The density, formation energy, Young's modulus and mean nearest-neighbour distance of crystals of space group Pm

We calculated the density, formation energy, Young's modulus and mean nearest-neighbour distance of 7 crystals of space group Pm. The calculations used SevenNet-0+D3(BJ) and were run in SevenNet.

```
crystal,density (g/cm³),formation energy (eV/atom),Young's modulus (GPa),mean nearest-neighbour distance (Å)
ScBi2SbTe4Se2,6.94,-0.5038,31.49,2.8885
MgCdHg2Te4,6.30,-0.3393,21.48,2.8035
MgZnSn2O6,5.87,-1.7838,117.13,2.0416
Bi2Sb2TeSe2S3,6.55,-0.3215,32.06,2.7662
W4Te3S5,8.75,-0.6467,41.07,2.4860
HfSnSe2S2,6.24,-1.0027,47.57,2.5902
HfSn3SeS7,5.20,-0.7953,43.85,2.5695
```

The formation energy and the Young's modulus tend to move in opposite directions. A higher formation energy usually comes with a lower Young's modulus. Compare Bi2Sb2TeSe2S3 with ScBi2SbTe4Se2. The formation energy is -0.3215 eV/atom for Bi2Sb2TeSe2S3 and -0.5038 eV/atom for ScBi2SbTe4Se2. The Young's modulus is 32.06 GPa for Bi2Sb2TeSe2S3 and 31.49 GPa for ScBi2SbTe4Se2, so it is higher for the crystal with the higher formation energy. The 4 crystals that contain tellurium have a mean Young's modulus of 31.52 GPa. The others have a mean of 69.52 GPa. Of all crystals in the table, MgZnSn2O6 has the highest Young's modulus and MgCdHg2Te4 the lowest.